## Computed minimum direct gaps of selected crystals of two elements

The following entries cover 6 crystals of two elements. Their minimum direct gaps are calculated values, obtained with evGW@r2SCAN in VASP 6.6.1. The geometries were taken from an earlier relaxation with r2SCAN+rVV10. Mean atomic masses are derived from the formulae, not from the calculations.

```json
[
  {"crystal": "WTe2", "structure": "P6_3/mmc", "minimum direct gap (eV)": 1.4, "mean atomic mass (u)": 146},
  {"crystal": "GeH4", "structure": "P2_12_12_1", "minimum direct gap (eV)": 10.1, "mean atomic mass (u)": 15},
  {"crystal": "Te2C", "structure": "rutile", "minimum direct gap (eV)": 3.1, "mean atomic mass (u)": 89},
  {"crystal": "WS2", "structure": "P6_3/mmc", "minimum direct gap (eV)": 2.5, "mean atomic mass (u)": 83},
  {"crystal": "CS2", "structure": "rutile", "minimum direct gap (eV)": 6.3, "mean atomic mass (u)": 25},
  {"crystal": "WSe2", "structure": "P6_3/mmc", "minimum direct gap (eV)": 2.1, "mean atomic mass (u)": 114}
]
```

On the whole, the mean atomic mass is lower where the minimum direct gap is larger. One exception is Te2C: its minimum direct gap of 3.1 eV is larger than the 2.5 eV of WS2, but its mean atomic mass, 89 u, is higher than that of WS2, 83 u.

Crystals that contain tungsten, 3 in number, show a mean minimum direct gap of 2.0 eV, compared with 6.5 eV for the rest. For WS2 2.5 eV, WSe2 2.1 eV, WTe2 1.4 eV, where one element moves down its group, the minimum direct gap diminishes throughout.